Calculated band gaps of crystals that contain lead

Below are 10 crystals that contain lead with their band gaps. We computed them with PBEsol, using FLEUR. All structures had already been relaxed with r2SCAN. The calculations here used those structures. The mean atomic mass comes straight from the formula. It is not an output of the calculations.

| crystal | band gap (eV) | mean atomic mass (u) |
|---|---|---|
| HfAl2PbO6 (P4/mmm) | 2.145 | 53.56 |
| PbTiO3 (cubic perovskite) | 1.588 | 60.61 |
| Ba2TiPbO6 (P4/mmm) | 0.758 | 62.57 |
| ZrSn2PbO6 (Fm-3m) | 1.741 | 63.18 |
| PbZrO3 (cubic perovskite) | 2.294 | 69.28 |
| Ba2PbO4 (I4/mmm) | 1.416 | 77.98 |
| PbSbS2 (P6_3/mmc) | 0.000 | 98.27 |
| PbS (CsCl type) | 0.000 | 119.63 |
| Ru3Pb2Se2 (R-3m) | 0.000 | 125.08 |
| Cd3PbTe4 (Pm-3m) | 0.000 | 131.85 |

Now compare mean atomic mass and band gap. Crystals with a higher mean atomic mass mostly have a smaller band gap. This is a tendency, not a strict rule. The trend does not hold for every pair. Compare PbZrO3 with PbTiO3. The mean atomic mass of PbZrO3 is 69.28 u, that of PbTiO3 is 60.61 u. But the band gap of PbZrO3 is larger, at 2.294 eV against 1.588 eV. Split the table in two. The 6 crystals that contain oxygen have a mean band gap of 1.657 eV. The others have a mean of 0.000 eV. Take Ba2TiPbO6 and ZrSn2PbO6. By mean atomic mass they are almost twins, at 62.57 u and 63.18 u. By band gap they differ clearly, at 0.758 eV and 1.741 eV.